Computed ionisation energy and band gap for films that contain silicon

You'll find 10 films that contain silicon listed below together with their ionisation energy and band gap, each calculated with revTPSS using VASP. These calculations start from structures relaxed earlier with r2SCAN.

\begin{tabular}{lrrrr}
\hline
crystal & crystal structure & film & ionisation energy (eV) & band gap (eV) \\
\hline
Si3Ge2Sn(11-20) & P3m1 & 8.1 Å, H-capped & 4.6 & 1.2 \\
Si3As3N(0001) & P6\_3/m & 9.6 Å & 5.3 & 1.2 \\
SiGeO4(001) & P-42\_1m & 16.8 Å & 6.3 & 1.3 \\
AlSiP3(001) & Pnma & 6.1 Å & 5.2 & 1.3 \\
LiSi2N3(110) & Cmc2\_1 & 13.8 Å & 5.4 & 3.9 \\
MgSiO3(0001) & R-3 & 9.1 Å & 4.9 & 4.1 \\
Y2Si2O7(010) & P2\_1/c & 16.2 Å & 6.4 & 4.5 \\
Li2SiO3(110) & Cmc2\_1 & 9.3 Å & 5.7 & 4.5 \\
SiO2(100) & rutile & 6.3 Å & 8.8 & 5.0 \\
HfSiO4(100) & P-42\_1m & 4.5 Å & 8.1 & 5.2 \\
\hline
\end{tabular}

Of all the crystals here, SiO2(100) has the highest ionisation energy (8.8 eV) and Si3Ge2Sn(11-20) the lowest (4.6 eV). On the whole, crystals with a larger band gap also have a higher ionisation energy, though not without exceptions. MgSiO3(0001) has a larger band gap than SiGeO4(001) (4.1 eV against 1.3 eV), but its ionisation energy, 4.9 eV, is lower than that of SiGeO4(001), 6.3 eV. The 6 crystals that contain oxygen have a mean ionisation energy of 6.7 eV, compared with 5.1 eV for the rest.